Computed elastic constant C44, volume per atom, elastic constant C12 and elastic constant C11 for crystals of two elements

Calculated with BLYP+D3(BJ) in SIESTA 5.4.2, the elastic constant C44, volume per atom, elastic constant C12 and elastic constant C11 of 7 crystals of two elements are summarized in the following table.

```
crystal     structure  C44 (GPa)  volume per atom (Å³)  C12 (GPa)  C11 (GPa)
Sr2Si    antifluorite       11.9                  35.5      12.18       68.3
Mg3Sb2          P-3m1       21.6                  25.0      43.53       85.4
Mg3Bi2          P-3m1       20.7                  26.8      38.66       70.9
HgTe           P3_221       29.5                  28.7      12.67       63.0
Mg2Si    antifluorite       54.6                  20.3      29.16      136.1
Ba2Si    antifluorite        4.7                  41.8      10.34       54.6
Mg3As2          P-3m1       34.6                  20.2      56.72      116.5
```

There is a clear tendency for the elastic constant C11 to be lower in crystals whose volume per atom is larger. Exceptions do occur. Sr2Si has a larger volume per atom than HgTe (35.5 Å³ against 28.7 Å³), yet its elastic constant C11 is higher (68.3 GPa against 63.0 GPa). Averaged over the 4 crystals that contain magnesium, the volume per atom is 23.1 Å³. The remaining ones average 35.3 Å³. Moving down the group in the series Mg3As2 20.2 Å³, Mg3Sb2 25.0 Å³, Mg3Bi2 26.8 Å³, the volume per atom rises at every step.